I ran PBE calculations in CP2K 2026.2 for 11 films that contain indium, and the table collects the resulting electron affinity and minimum direct gap. All structures used here come from an earlier relaxation with PBEsol.

```
crystal            crystal structure    film  electron affinity (eV)  minimum direct gap (eV)
ScInPN(11-20)                    R3m   3.8 Å                    3.48                     1.97
MgGaInO4(11-20)                  R3m   6.7 Å                    4.31                     1.88
ScAl3In2N6(10-10)               P31m  14.8 Å                    3.64                     1.77
AlIn2SbAs2(11-20)               P3m1   4.3 Å                    3.62                     1.62
In3As2N(11-20)                  P3m1   4.0 Å                    3.78                     1.50
In5SbAs2P2(100)                I-4m2   4.3 Å                    3.62                     1.12
YSc2In2N5(010)                  Immm   4.7 Å                    2.99                     1.00
AlGaInN3(010)                     Cm   4.9 Å                    4.33                     0.99
Lu3InN4(010)                    C2/m   6.7 Å                    2.99                     0.68
InSb(110)                zinc blende  11.5 Å                    3.87                     0.66
Y2ScInN4(11-20)                 R-3m   5.0 Å                    2.94                     0.34
```

The minimum direct gap does not say much about the electron affinity here. The two do not follow any clear pattern. YSc2In2N5(010) and AlGaInN3(010) have nearly the same minimum direct gap (1.00 eV and 0.99 eV), but their electron affinities differ clearly, at 2.99 eV and 4.33 eV. At the top end of the minimum direct gap column sits ScInPN(11-20) with 1.97 eV. At the bottom end sits Y2ScInN4(11-20) with 0.34 eV.